## Distance to the site's neighbours, change in volume per atom and maximum gap near the Fermi level of point defects in crystals that contain barium

Each row of the table is one of 12 point defects in crystals that contain barium. The columns hold distance to the site's neighbours, change in volume per atom and maximum gap near the Fermi level. These were obtained from calculations with r2SCAN in the unnamed plane-wave code.

| crystal | crystal structure | defect | mean distance to neighbours (Å) | change in volume (%) | max. gap near the Fermi level (eV) |
|---|---|---|---|---|---|
| Ba3SiO5 | I4/mcm | Ge-doped, cell of 72 atoms | 1.76 | 0.49 | 3.991 |
| Ba3Nb2O8 | R-3m | Ta-doped, cell of 26 atoms | 1.85 | 0.11 | 5.264 |
| BaSnO3 | cubic perovskite | Ga-doped, cell of 40 atoms | 2.04 | -0.88 | 1.695 |
| Ba2ZrSnO6 | Fm-3m | Sb-doped, cell of 40 atoms | 2.11 | 1.09 | 2.517 |
| Ba2ZrTiO6 | Fm-3m | Cl-doped, cell of 40 atoms | 2.36 | 3.36 | 2.736 |
| BaMgF4 | Cmc2_1 | 12.5% Cl | 2.43 | 14.07 | 6.606 |
| BaZrO3 | cubic perovskite | 8.33% P | 2.52 | 8.40 | 2.322 |
| BaSrCa2Sb2O | I4mm | As-doped, cell of 35 atoms | 2.76 | 4.11 | 0.865 |
| BaTiO3 | R3m | Ca-doped, cell of 45 atoms | 2.80 | -1.31 | 2.824 |
| BaTe2O6 | Cmcm | K-doped, cell of 36 atoms | 3.06 | 0.96 | 1.659 |
| BaO | NiAs type | 6.25% Br | 3.08 | 4.85 | 2.895 |
| BaSi2 | Pnma | 3.12% Cl | 3.14 | 0.23 | 0.546 |

The largest change in volume per atom in the table is that of BaMgF4 with 12.5% Cl, 14.07 %. The smallest is that of Ca-doped BaTiO3, -1.31 %. In this table, the distance to the site's neighbours and the change in volume per atom show no clear relation.